Crystals of four elements, calculated band gap and effective electron mass

For 6 crystals of four elements, the band gap and effective electron mass were calculated with LDA. The calculations were run in SIESTA, and the results are collected in the table. Prior to these calculations, the structures were relaxed with PBEsol. Unlike the other columns, the mean atomic mass follows directly from the formula.

| crystal | structure | mean atomic mass (u) | band gap (eV) | electron mass (mₑ) |
|---|---|---|---|---|
| Zr2GeSnO8 | Cmm2 | 41.8 | 2.29 | 0.68 |
| CaLiAlF6 | P-31c | 20.9 | 7.54 | 0.57 |
| Li2GaBO4 | C2/m | 19.8 | 3.45 | 0.52 |
| ScIn6BN8 | P-42m | 53.5 | 0.55 | 0.17 |
| AlGaInN3 | P3m1 | 42.3 | 0.96 | 0.14 |
| Cs2Sn2BrCl5 | Cmmm | 76.0 | 0.46 | 0.11 |

When the crystals are compared by band gap, those with the larger values are mostly found to have a lower mean atomic mass. This does not hold for every pair. CaLiAlF6 has a larger band gap than Li2GaBO4 (7.54 eV against 3.45 eV), but a higher mean atomic mass (20.9 u against 19.8 u). Among the listed crystals, the band gap is largest for CaLiAlF6, at 7.54 eV, and smallest for Cs2Sn2BrCl5, at 0.46 eV.